For 11 films with (10-10) faces, the work function and density of states near the Fermi level were calculated in VASP at the PBEsol level and are listed below. Prior to the calculations, each structure was relaxed with PBE.

```
crystal,crystal structure,film,work function (eV),DOS within 0.2 eV of the Fermi level (states/eV per atom)
Ti(10-10),P6/mmm,10.6 Å,3.56,1.33
TaW2(10-10),P-3m1,3.9 Å,4.42,1.22
Ti4Co(10-10),–,"13 Å, Co at the surface",4.38,1.20
TiAl(10-10),P-3m1,7.7 Å,4.02,1.11
K(10-10),P6_3/mmc,8.2 Å,2.42,0.92
Pt3Te4Se2(10-10),–,"10 Å, Se at the surface",5.30,0.63
Al6CuPt2(10-10),P-3m1,7.2 Å,4.43,0.44
Zr2HfN3(10-10),–,"8 Å, Hf at the surface",3.73,0.39
HfN(10-10),NiAs type,8.2 Å,3.79,0.36
Zr2TaN3(10-10),–,"8 Å, Ta at the surface",3.83,0.34
LiAg(10-10),NiAs type,7.6 Å,3.44,0.31
```

The largest work function in the table belongs to Pt3Te4Se2(10-10) (5.30 eV), the smallest to K(10-10) (2.42 eV). Across these crystals, work function shows no clear dependence on density of states near the Fermi level.